For each of 12 crystals that contain yttrium, the table gives the maximum zone-centre phonon frequency without LO shift, bulk modulus and Young's modulus as calculated with LDA in Quantum ESPRESSO.

```
crystal           max. phonon at Γ, no LO shift (cm⁻¹)  bulk modulus (GPa)  Young's modulus (GPa)
Y2Al3GaN6 (P3m1)                                721.42                 220                  290.3
YScAl2N4 (P2/m)                                 692.53                 225                  338.3
Y2ScAlN4 (Cmmm)                                 682.56                 191                  309.7
YScAlN3 (P3m1)                                  672.93                 215                  324.7
YGaN2 (P3m1)                                    653.10                 138                  103.9
YScInN3 (P3m1)                                  600.39                 198                  280.5
Y3C2Br (P-3m1)                                  553.16                  96                  147.7
YScN2 (P4/mmm)                                  540.86                 197                  354.2
YS (rock salt)                                  308.81                 111                  136.9
YMg (CsCl type)                                 233.77                  46                   57.4
YSe (rock salt)                                 220.04                  94                  102.8
YHg (CsCl type)                                 104.56                  81                   71.3
```

Where the maximum zone-centre phonon frequency without LO shift is higher, the bulk modulus is mostly higher too. Compare Y2ScAlN4 with YScInN3: the maximum zone-centre phonon frequency without LO shift is 682.56 cm⁻¹ against 600.39 cm⁻¹, so higher for Y2ScAlN4, while the bulk modulus of Y2ScAlN4 is lower, 191 GPa against 198 GPa. The mean maximum zone-centre phonon frequency without LO shift is 651.97 cm⁻¹ over the 7 crystals that contain nitrogen and 284.07 cm⁻¹ over the remainder.